Values of density of states near the Fermi level and work function across sheets that contain tellurium

We report the calculated density of states near the Fermi level and work function of 6 sheets that contain tellurium. All values come from optB88-vdW runs in CP2K 2026.2. Before the calculations, each crystal structure was relaxed with PBE+D3(BJ).

| crystal | form | DOS within 0.2 eV of the Fermi level (states/eV per atom) | work function (eV) |
|---|---|---|---|
| HfTeS2 | 2 layers | 0.12 | 4.8 |
| WTe2 | single layer | 0.16 | 3.8 |
| WMoTe4 | single layer | 0.19 | 4.6 |
| ZrTe2 | turned 180°, Te over a deeper Te | 0.32 | 5.0 |
| ZrTiPTe2 | 2 layers | 0.46 | 5.1 |
| TaTe2 | single layer | 0.69 | 3.9 |

Across these crystals, the density of states near the Fermi level does not follow the work function in any evident way. The density of states near the Fermi level spans from 0.12 states/eV per atom for HfTeS2 to 0.69 states/eV per atom for TaTe2.